## Calculated minimum direct gaps of crystals that contain arsenic

We calculate the minimum direct gaps of 7 crystals that contain arsenic with r2SCANh, using VASP 6.6.1, and collect the values in the table below. The crystal structures come from a prior relaxation with r2SCAN. The mean atomic mass column derives from the formula of each crystal, not from the calculations.

| crystal | structure | minimum direct gap (eV) | mean atomic mass (u) |
|---|---|---|---|
| MgSiAsP | I2_12_12_1 | 2.015 | 39.57 |
| CdSiAsP | I2_12_12_1 | 1.960 | 61.60 |
| SrCa2As2 | P-3m1 | 2.724 | 63.52 |
| AlIn3As3N | P3m1 | 0.240 | 76.28 |
| AlIn5As3P3 | P3m1 | 1.275 | 76.56 |
| Ga3In2As4P | R3m | 0.901 | 76.95 |
| In3Sb2As | I-4m2 | 0.241 | 110.48 |

The largest minimum direct gap belongs to SrCa2As2 (2.724 eV), the smallest to AlIn3As3N (0.240 eV). The table shows a tendency for the mean atomic mass to decrease as the minimum direct gap increases.

Counter to this tendency, the mean atomic mass of Ga3In2As4P (76.95 u) is higher than that of AlIn3As3N (76.28 u), even though the minimum direct gap of Ga3In2As4P is larger (0.901 eV vs 0.240 eV). The 4 crystals that contain indium have a mean minimum direct gap of 0.664 eV, the others a mean of 2.233 eV. The minimum direct gap hardly separates AlIn3As3N (0.240 eV) from In3Sb2As (0.241 eV), while the mean atomic mass does: 76.28 u against 110.48 u.